# Calculated bulk modulus, density and shear modulus of crystals of three elements

Table contents: bulk modulus, density and shear modulus of 11 crystals of three elements, from PET-MAD-S 1.6 calculations performed with UPET 0.3.1.

```json
[
  {"crystal": "Li4AsH (I4_1/a)", "bulk modulus (GPa)": 27.4, "density (g/cm³)": 1.9, "shear modulus (GPa)": 15.0},
  {"crystal": "Mg2SeS (P3m1)", "bulk modulus (GPa)": 51.8, "density (g/cm³)": 2.7, "shear modulus (GPa)": 18.6},
  {"crystal": "Sc2CS (R3m)", "bulk modulus (GPa)": 79.0, "density (g/cm³)": 2.8, "shear modulus (GPa)": 19.2},
  {"crystal": "NaMgF3 (cubic perovskite)", "bulk modulus (GPa)": 80.1, "density (g/cm³)": 3.0, "shear modulus (GPa)": 48.6},
  {"crystal": "Al2AsP (Cm)", "bulk modulus (GPa)": 73.0, "density (g/cm³)": 3.1, "shear modulus (GPa)": 43.7},
  {"crystal": "Rb2Pd3Te4 (Fddd)", "bulk modulus (GPa)": 15.7, "density (g/cm³)": 5.7, "shear modulus (GPa)": 7.5},
  {"crystal": "Al4RuOs (P2_1/c)", "bulk modulus (GPa)": 167.2, "density (g/cm³)": 7.9, "shear modulus (GPa)": 102.5},
  {"crystal": "TiTaNb2 (Heusler)", "bulk modulus (GPa)": 125.2, "density (g/cm³)": 9.6, "shear modulus (GPa)": 19.5},
  {"crystal": "TaNbGe4 (P2)", "bulk modulus (GPa)": 139.0, "density (g/cm³)": 9.7, "shear modulus (GPa)": 115.3},
  {"crystal": "Ir3TeSe5 (Cm)", "bulk modulus (GPa)": 92.5, "density (g/cm³)": 9.9, "shear modulus (GPa)": 47.3},
  {"crystal": "Nb2WMo3 (P3m1)", "bulk modulus (GPa)": 171.1, "density (g/cm³)": 11.0, "shear modulus (GPa)": 78.2}
]
```

The data show a general trend of bulk modulus rising with shear modulus. For NaMgF3 and TiTaNb2 the trend does not hold: NaMgF3 has the higher shear modulus (48.6 GPa, 19.5 GPa for TiTaNb2), and its bulk modulus of 80.1 GPa is lower than the 125.2 GPa of TiTaNb2.